# Calculated formation energy and Fermi velocity for crystals that contain vanadium

Calculated formation energy and Fermi velocity of 7 crystals that contain vanadium (PBE, VASP). Mean atomic masses follow from the formulas, not from the calculations.

| crystal | formation energy (eV/atom) | mean Fermi velocity (×10⁵ m/s) | mean atomic mass (u) |
|---|---|---|---|
| TaVP2 (Imm2) | -0.87 | 2.6 | 73.46 |
| NbV (Cmmm) | 0.07 | 4.0 | 71.92 |
| VGaGeC (R3m) | 0.32 | 4.1 | 51.33 |
| VWAs2 (P-3m1) | -0.18 | 3.5 | 96.16 |
| V2BC (P4/mmm) | -0.46 | 3.7 | 31.18 |
| TaVAsP (Imm2) | -0.64 | 2.6 | 84.45 |
| VMoN2 (Imm2) | -0.80 | 3.9 | 43.73 |

Where the Fermi velocity is higher, the formation energy is mostly higher as well. The trend does not hold for VMoN2 and VWAs2. VMoN2 has the higher Fermi velocity, 3.9 ×10⁵ m/s against 3.5 ×10⁵ m/s, but its formation energy is lower, -0.80 eV/atom against -0.18 eV/atom.